Listed below are the change in volume per atom and distance to the site's neighbours of 10 point defects in crystals that contain selenium. All values were obtained from PBEsol calculations in Quantum ESPRESSO 7.5.

```
crystal     crystal structure                      defect  change in volume (%)  mean distance to neighbours (Å)
SnSe                rock salt  Cd-doped, cell of 32 atoms                −0.773                            2.890
Cd5Te4Se                  R3m                      25% Sb                −0.749                            2.814
La2SeO2                 P-3m1   S-doped, cell of 30 atoms                −0.737                            3.058
GaInCu2Se4                I-4  Ge-doped, cell of 32 atoms                 1.032                            2.549
Ca2TeSe                   R3m                      25% Br                 1.225                            3.045
Pb2SeS                 P4/mmm  Br-doped, cell of 32 atoms                 1.356                            3.193
PbSe                rock salt   I-doped, cell of 32 atoms                 1.659                            3.241
Cd8SeS7                  Cmmm  Sb-doped, cell of 32 atoms                 2.192                            2.856
FeSe2                    Pnnm   I-doped, cell of 24 atoms                 2.846                            2.520
ZrSiSe                 P4/nmm   I-doped, cell of 24 atoms                 7.874                            2.934
```

The distance to the site's neighbours ranges from 2.520 Å for I-doped FeSe2 to 3.241 Å for I-doped PbSe. Sorting the crystals by distance to the site's neighbours does not produce any clear ordering in change in volume per atom.